## Computed density of states near the Fermi level and minimum optical phonon frequency for a set of crystals of three elements

This entry collects density of states near the Fermi level and minimum optical phonon frequency for 17 crystals of three elements. The values come from PBEsol calculations carried out in SIESTA 5.4.2.

```
crystal                    DOS within 0.2 eV of the Fermi level (states/eV per atom)  min. optical phonon at Γ (cm⁻¹)
NiPdSi (half-Heusler)                                                           0.64                            226.4
AlOs2Mo (Heusler)                                                               0.61                            178.2
CoNiS3 (R-3)                                                                    0.76                            170.8
HfCu2P2 (P-3m1)                                                                 0.12                            118.1
LaAl3Cu (I4mm)                                                                  0.28                            113.0
MgHgSb (half-Heusler)                                                           0.56                            105.2
TiPdSi2 (Pmmm)                                                                  0.46                             88.2
LaAl3Pt (I4mm)                                                                  0.50                             75.0
TaPbO3 (cubic perovskite)                                                       0.42                             73.2
GeSn2C (P-4m2)                                                                  0.14                             62.8
Rb2NbCl6 (Fm-3m)                                                                0.82                             60.7
GaCuS2 (P4/mmm)                                                                 0.37                             52.8
Nb2PbC (P6_3/mmc)                                                               0.43                             49.2
AgAu2Sn (Amm2)                                                                  0.29                             44.3
InAuSb2 (P3m1)                                                                  0.53                             20.7
ZnCuSi (P-62m)                                                                  0.35                            −26.0
GaAuTe2 (I4/mcm)                                                                0.57                            −62.6
```

The density of states near the Fermi level shows no obvious dependence on the minimum optical phonon frequency across the table. In terms of minimum optical phonon frequency, NiPdSi comes top with 226.4 cm⁻¹ and GaAuTe2 bottom with −62.6 cm⁻¹.

Imaginary frequencies are listed here as negative numbers, and any such entry means that this form of the structure is not stable.